For 8 crystals of space group P3m1, the elastic constant C12, elastic constant C33 and Young's modulus given below were calculated with PET-OMat-S, using UPET.

```
crystal      C12 (GPa)  C33 (GPa)  Young's modulus (GPa)
Li18Si3Pb5        27.9         85                     43
Mg2Cd4Se3S3       40.4         77                     44
Mg3CdO4           76.5        163                    106
FeNiPt2          158.2        311                    185
Al4GaInN6        109.7        355                    261
TiCoN2           163.5        385                    165
Si5Ge5Pb2         30.2        105                     80
MgMnO2            83.7        143                     98
```

In general, the elastic constant C12 is higher where the elastic constant C33 is higher. Li18Si3Pb5 and Mg2Cd4Se3S3 are one exception. Li18Si3Pb5 has the higher elastic constant C33 of the two, 85 GPa compared with 77 GPa, while its elastic constant C12, 27.9 GPa, is lower than that of Mg2Cd4Se3S3, 40.4 GPa.